For this exercise we take 21 crystals of space group P3m1 that contain platinum and tabulate their mean nearest-neighbour distance and density, values that were calculated with MACE-MPA-0 using MACE. The mean atomic mass is simply obtained from the formula of each crystal, not from the calculations.

```
crystal         mean nearest-neighbour distance (Å)  mean atomic mass (u)  density (g/cm³)
PtRhMo2                                      2.7379                   122             13.2
PtRhRu2                                      2.6804                   125             14.5
CaZn5CdPt5                                   2.6721                   121             11.2
Pt5Rh2Ru7                                    2.6530                   135             15.4
CoPdPt                                       2.6248                   120             13.9
Cu2PtRh                                      2.6219                   106             12.9
CoCu3Pt2                                     2.5776                   107             13.2
Al3FePt4                                     2.5688                   115             12.9
Al3CoPt4                                     2.5476                   115             13.1
Al3NiCuPt                                    2.5370                    66              8.3
Al2GaPt2                                     2.5311                   103             10.5
Al2CuPt2                                     2.5166                   102             10.5
Al3PtIr                                      2.5132                    94              9.7
MnFeNi9Pt                                    2.5012                    70              9.9
Al5NiCuPt2                                   2.4949                    72              7.2
Co2NiPt                                      2.4934                    93             12.3
CoPt4Ru2Si2Ge2                               2.4895                   113             12.3
PdPtSi                                       2.4513                   110             11.8
Ni4Pt3SiGe3                                  2.4420                    97             11.1
CoNi3PtGe                                    2.4021                    84             11.4
PtSnPbC                                      2.3665                   133             10.3
```

- The density ranges from 7.2 g/cm³ for Al5NiCuPt2 up to 15.4 g/cm³ for Pt5Rh2Ru7.
- As a rule, though not without exceptions, a higher mean atomic mass goes together with a higher density in this table.
- PtSnPbC and Cu2PtRh go against this tendency. PtSnPbC has the higher mean atomic mass (133 u against 106 u), yet its density is lower: 10.3 g/cm³ against 12.9 g/cm³.
- The heavier atoms of PtSnPbC would by themselves raise its density, yet PtSnPbC is still less dense than Cu2PtRh. What makes the difference is that each of its atoms takes up more room, 21.51 Å³ against 13.72 Å³, and since density is mean atomic mass divided by volume per atom, this is enough to reverse the order.
- For the 4 crystals that contain rhodium, the density averages 14.0 g/cm³, whereas the remaining crystals have a mean of 11.2 g/cm³.
- A similar mean atomic mass does not guarantee a similar density. For Pt5Rh2Ru7 and PtSnPbC the mean atomic mass is 135 u and 133 u, but the density is 15.4 g/cm³ and 10.3 g/cm³.